## Crystals that contain silicon: electronic permittivity, static permittivity and mean nearest-neighbour distance

The table lists electronic permittivity, static permittivity and mean nearest-neighbour distance for 7 crystals that contain silicon. All values were calculated at the PBE+D3(BJ) level with Quantum ESPRESSO 7.5.

```json
[
  {"crystal": "SiGeN2", "structure": "R3m", "electronic relative permittivity": 6.36, "static relative permittivity": 10, "mean nearest-neighbour distance (Å)": 1.8203},
  {"crystal": "GeSiC2", "structure": "P-6m2", "electronic relative permittivity": 9.13, "static relative permittivity": 16, "mean nearest-neighbour distance (Å)": 1.8245},
  {"crystal": "SiS2", "structure": "Ibam", "electronic relative permittivity": 4.28, "static relative permittivity": 6, "mean nearest-neighbour distance (Å)": 2.1414},
  {"crystal": "SiS2", "structure": "P4_2/nmc", "electronic relative permittivity": 5.35, "static relative permittivity": 8, "mean nearest-neighbour distance (Å)": 2.1545},
  {"crystal": "SiSe2", "structure": "Ibam", "electronic relative permittivity": 5.59, "static relative permittivity": 7, "mean nearest-neighbour distance (Å)": 2.2961},
  {"crystal": "SiS2", "structure": "CdI2 type", "electronic relative permittivity": 7.11, "static relative permittivity": 12, "mean nearest-neighbour distance (Å)": 2.3042},
  {"crystal": "SiSeS", "structure": "P3m1", "electronic relative permittivity": 8.63, "static relative permittivity": 14, "mean nearest-neighbour distance (Å)": 2.3720}
]
```

The electronic permittivity tends to follow the static permittivity. Higher values of one mostly come with higher values of the other. Compare SiS2 (P4_2/nmc) (static permittivity 8, electronic permittivity 5.35) with SiSe2 (static permittivity 7, electronic permittivity 5.59). Here the crystal with the higher static permittivity has the lower electronic permittivity.